This table collects calculated band gaps for 10 crystals that contain calcium. The method throughout is SCAN, and the program is GPAW. All structures were first relaxed with PBEsol. Only then were the listed properties calculated, with a different method. The mean atomic mass needs no calculation of this kind, since it is fixed by the formula of each crystal.

| crystal | band gap (eV) | mean atomic mass (u) |
|---|---|---|
| CaCd2Sb2 (P-3m1) | 0.3 | 101.68 |
| CaCd2As2 (P-3m1) | 0.7 | 82.95 |
| CaMg2Sb2 (P-3m1) | 1.1 | 66.44 |
| CaCd2P2 (P-3m1) | 1.4 | 65.37 |
| Ca2PI (R-3m) | 1.9 | 59.51 |
| SrCaHf2O6 (Amm2) | 4.5 | 58.07 |
| Ca2AsH (P4/mmm) | 0.0 | 39.02 |
| SrCaTi2O6 (Amm2) | 2.6 | 31.94 |
| CaZrAl2O6 (P4/mmm) | 2.2 | 28.13 |
| CaMgC2O6 (R-3) | 5.8 | 18.44 |

Among these crystals the band gap is largest for CaMgC2O6 and smallest for Ca2AsH, with values of 5.8 eV and 0.0 eV. Broadly, the mean atomic mass moves against the band gap: a larger band gap mostly goes with a lower mean atomic mass. CaMg2Sb2 and Ca2AsH show an exception. The band gap is larger for CaMg2Sb2 (1.1 eV, against 0.0 eV for Ca2AsH), yet the mean atomic mass of CaMg2Sb2 is higher: 66.44 u against 39.02 u.